Below are calculated maximum zone-centre phonon frequency without LO shift, minimum direct gap and density for 6 crystals that contain zirconium. Method: PBEsol, program: unnamed code.

| crystal | structure | max. phonon at Γ, no LO shift (cm⁻¹) | minimum direct gap (eV) | density (g/cm³) |
|---|---|---|---|---|
| BaSrZr2O6 | R3m | 819 | 3.30 | 5.81 |
| ZrO2 | Pca2_1 | 711 | 3.97 | 6.08 |
| BaZrAl2O6 | R32 | 750 | 3.13 | 5.85 |
| ZrSnPb2O6 | Pmm2 | 752 | 2.71 | 8.48 |
| CaZrAl2O6 | R32 | 778 | 3.74 | 4.77 |
| ZrSi4C5 | P3m1 | 882 | 1.02 | 3.84 |

- On the whole, maximum zone-centre phonon frequency without LO shift goes down as density goes up: where the density is higher, the maximum zone-centre phonon frequency without LO shift tends to be lower.
- Compare BaSrZr2O6 and CaZrAl2O6: BaSrZr2O6 has a density of 5.81 g/cm³ and CaZrAl2O6 one of 4.77 g/cm³, so BaSrZr2O6 has the higher density. Its maximum zone-centre phonon frequency without LO shift is higher, though: 819 cm⁻¹ for BaSrZr2O6, 778 cm⁻¹ for CaZrAl2O6.
- The highest density belongs to ZrSnPb2O6 (8.48 g/cm³), the lowest to ZrSi4C5 (3.84 g/cm³).